Below are the maximum zone-centre phonon frequency without LO shift, minimum optical phonon frequency and lattice parameter a for 15 crystals of the Cu3Au type. All values were calculated with PET-OMAD-S using UPET.

```
crystal  max. phonon at Γ, no LO shift (cm⁻¹)  min. optical phonon at Γ (cm⁻¹)   a (Å)
Cu3Au                                     218                              116  3.7110
MgAg3                                     229                              108  4.0760
NaZn3                                     235                               68  4.0618
LaHg3                                     102                               43  4.6755
ScAl3                                     327                              227  4.0706
TaIr3                                     171                              136  3.8823
V3Ag                                      279                              132  3.8179
Ga3Rh                                     196                              −30  3.8788
ScIn3                                     185                               90  4.4475
CdAg3                                     163                              106  4.1062
ScGa3                                     246                              124  4.0451
Au3Pb                                     110                               43  4.2800
Zn3Au                                     185                               86  3.8728
YAl3                                      288                              158  4.2247
BaHg3                                      92                               15  4.8988
```

ScAl3 has the highest minimum optical phonon frequency in the table, 227 cm⁻¹, and Ga3Rh the lowest, −30 cm⁻¹. A higher maximum zone-centre phonon frequency without LO shift mostly goes with a higher minimum optical phonon frequency in this table.

Against this tendency, NaZn3 has a higher maximum zone-centre phonon frequency without LO shift than TaIr3 (235 cm⁻¹ against 171 cm⁻¹) and still a lower minimum optical phonon frequency (68 cm⁻¹ against 136 cm⁻¹). Another case to look at is Ga3Rh compared with CdAg3. Although Ga3Rh has the higher maximum zone-centre phonon frequency without LO shift of the two, at 196 cm⁻¹ against 163 cm⁻¹, its minimum optical phonon frequency is lower: −30 cm⁻¹ for Ga3Rh, 106 cm⁻¹ for CdAg3. For ScAl3 227 cm⁻¹, ScGa3 124 cm⁻¹, ScIn3 90 cm⁻¹, where a single element moves down its group, the minimum optical phonon frequency falls every time. Grouping the crystals helps here: the 3 that contain scandium have a mean minimum optical phonon frequency of 147 cm⁻¹, the rest a mean of 82 cm⁻¹. In the table above, a negative phonon frequency stands for an imaginary one, and an imaginary frequency means that the structure is not stable in this form.